# Density, density of states near the Fermi level and mean nearest-neighbour distance of crystals that contain arsenic

Using VASP with r2SCAN, we computed the density, density of states near the Fermi level and mean nearest-neighbour distance of 8 crystals that contain arsenic, and the table reports the results.

```json
[
  {"crystal": "CaCuAs", "structure": "I4_1md", "density (g/cm³)": 4.9, "DOS within 0.2 eV of the Fermi level (states/eV per atom)": 0.23, "mean nearest-neighbour distance (Å)": 2.632},
  {"crystal": "LiCoAs", "structure": "P4/nmm", "density (g/cm³)": 5.6, "DOS within 0.2 eV of the Fermi level (states/eV per atom)": 0.66, "mean nearest-neighbour distance (Å)": 2.445},
  {"crystal": "Ga3As2N", "structure": "Imm2", "density (g/cm³)": 5.6, "DOS within 0.2 eV of the Fermi level (states/eV per atom)": 0.01, "mean nearest-neighbour distance (Å)": 2.137},
  {"crystal": "ZrPtAs2Cl2", "structure": "P2/m", "density (g/cm³)": 6.3, "DOS within 0.2 eV of the Fermi level (states/eV per atom)": 0.28, "mean nearest-neighbour distance (Å)": 2.488},
  {"crystal": "Ga2InBi2As", "structure": "I-4m2", "density (g/cm³)": 6.7, "DOS within 0.2 eV of the Fermi level (states/eV per atom)": 0.06, "mean nearest-neighbour distance (Å)": 2.669},
  {"crystal": "Zn6Bi3As", "structure": "R-3m", "density (g/cm³)": 7.2, "DOS within 0.2 eV of the Fermi level (states/eV per atom)": 0.28, "mean nearest-neighbour distance (Å)": 2.622},
  {"crystal": "DyAs", "structure": "rock salt", "density (g/cm³)": 8.0, "DOS within 0.2 eV of the Fermi level (states/eV per atom)": 3.44, "mean nearest-neighbour distance (Å)": 2.914},
  {"crystal": "WAs2", "structure": "P6_222", "density (g/cm³)": 11.4, "DOS within 0.2 eV of the Fermi level (states/eV per atom)": 0.48, "mean nearest-neighbour distance (Å)": 2.705}
]
```

As a rule, though not without exceptions, the crystals with the larger mean nearest-neighbour distances also show the higher densities. An example that departs from the trend is CaCuAs. Its mean nearest-neighbour distance of 2.632 Å lies above the 2.488 Å of ZrPtAs2Cl2, yet its density is lower: 4.9 g/cm³ against 6.3 g/cm³. The values of the density span a range between CaCuAs, at 4.9 g/cm³, and WAs2, at 11.4 g/cm³.